**Calculated minimum direct gap, mean nearest-neighbour distance and formation energy of crystals of space group I4/mmm**

Calculations with PBE in VASP 6.6.1 provided the minimum direct gap, mean nearest-neighbour distance and formation energy of the 10 crystals of space group I4/mmm in the table.

```
crystal     minimum direct gap (eV)  mean nearest-neighbour distance (Å)  formation energy (eV/atom)
K5Sr2Sb3                      0.481                                 3.57                      -0.613
K3Na2Br5                      3.996                                 3.16                      -1.728
Ba4SrO5                       2.181                                 2.68                      -2.512
ZnPb2Cl6                      2.779                                 2.68                      -1.015
Y2InN3                        0.840                                 2.38                      -1.045
Y2Sc2InN5                     0.325                                 2.28                      -1.331
Y2Sc2AlN5                     0.257                                 2.15                      -1.563
La2MgO4                       2.632                                 2.14                      -3.176
Li2MgTa2O7                    2.726                                 2.03                      -2.552
Al2InN3                       2.809                                 2.03                      -0.493
```

Sorting the crystals by mean nearest-neighbour distance does not produce any clear ordering in formation energy.

Calculations of this kind do not establish whether all of these crystals can be synthesized. Some of them exist only as computed structures.